Table of transverse speed of sound and volume per atom for crystals of space group I4_1/amd

Here we collect 9 crystals of space group I4_1/amd and list their transverse speed of sound and volume per atom. All values were calculated with MACE-MPA-0, using MACE 0.3.16.

| crystal | transverse speed of sound (km/s) | volume per atom (Å³) |
|---|---|---|
| FeCu | 2.585 | 11.9 |
| BaLi4N2 | 2.664 | 15.2 |
| LaAsO4 | 2.671 | 15.4 |
| ScSbO4 | 3.261 | 13.4 |
| TiO2 | 3.857 | 11.8 |
| HfSiO4 | 3.934 | 11.0 |
| Al2CoRu | 4.083 | 12.7 |
| NbWSi4 | 4.606 | 13.9 |
| Sc2N | 4.651 | 15.8 |

Of all the crystals listed, Sc2N has the largest volume per atom (15.8 Å³) and HfSiO4 the smallest (11.0 Å³). Sorting the table by volume per atom does not put the transverse speed of sound in any recognisable order. With 11.9 Å³ and 11.8 Å³, FeCu and TiO2 are almost equal in volume per atom, yet the transverse speed of sound is 2.585 km/s for FeCu and 3.857 km/s for TiO2.